# Band gaps for a set of crystals that contain magnesium

Calculations with VASP 6.6.1 at the TPSS level furnish the band gaps of the 16 crystals that contain magnesium collected in the following table. Before these calculations, the structures were relaxed using PBE. Unlike the other columns, the mean atomic mass is fixed by the formula alone and was not calculated.

```
crystal        structure  mean atomic mass (u)  band gap (eV)
MgF2              rutile                  20.8          7.170
MgSO4               Cmcm                  20.1          5.747
MgO            rock salt                  20.2          4.586
CaMg3O4            Pm-3m                  22.1          3.487
MgO             wurtzite                  20.2          3.459
Mg3ZnO4             C2/m                  25.3          3.123
Mg2SeS              P3m1                  39.9          2.908
MgTi2O5             Cmcm                  25.0          2.899
MgHgW2O8              P2                  60.0          2.417
Sr2MgMoO6           I4/m                  39.1          2.221
Mg2AsBr             R-3m                  50.9          0.884
Mg2Ni       antifluorite                  35.8          0.000
SrMgPt6O8           Pm-3                  88.1          0.000
BaMgPt6O8           Pm-3                  91.3          0.000
MgCd2Ag4Sn          R-3m                  99.9          0.000
MgTi2O4             Cmcm                  26.3          0.000
```

A higher mean atomic mass tends to go with a smaller band gap in this table. The tendency does not hold for MgHgW2O8 and MgTi2O4. Although the mean atomic mass of MgHgW2O8 is higher (60.0 u as against 26.3 u), its band gap of 2.417 eV is larger than the 0.000 eV of MgTi2O4. Likewise, Mg2AsBr has a higher mean atomic mass than Mg2Ni (50.9 u and 35.8 u respectively), but the band gap of Mg2AsBr, at 0.884 eV, is larger than that of Mg2Ni, at 0.000 eV.